Boron-doped crystals and their calculated substitution energy and density of states near the Fermi level

The table below gives the substitution energy and density of states near the Fermi level of 10 boron-doped crystals, as calculated with r2SCAN in VASP 6.6.1.

| crystal | crystal structure | defect | substitution energy (eV) | DOS within 0.4 eV of the Fermi level (states/eV per atom) |
|---|---|---|---|---|
| Zr3TiC4 | Pm-3m | B-doped, cell of 32 atoms | 1.6 | 0.17 |
| TaWC | P3m1 | B-doped, cell of 27 atoms | -0.1 | 0.33 |
| GeC | rock salt | B-doped, cell of 32 atoms | -0.1 | 0.33 |
| Hf2CN | C2/m | B-doped, cell of 32 atoms | 1.0 | 0.20 |
| Si2GeSnC2 | P3m1 | B-doped, cell of 24 atoms | -0.8 | 0.07 |
| YC2 | I4/mmm | B-doped, cell of 24 atoms | 0.5 | 0.25 |
| MoSi5C6 | Cm | B-doped, cell of 36 atoms | 0.4 | 0.20 |
| Hf4CN3 | R-3m | B-doped, cell of 32 atoms | 2.3 | 0.23 |
| ZrTi2CN2 | I4mm | B-doped, cell of 30 atoms | 3.5 | 0.32 |
| Hf3TiC4 | Pm-3m | B-doped, cell of 32 atoms | 1.3 | 0.15 |

The values of the density of states near the Fermi level and those of the substitution energy vary independently of one another, as far as this table shows.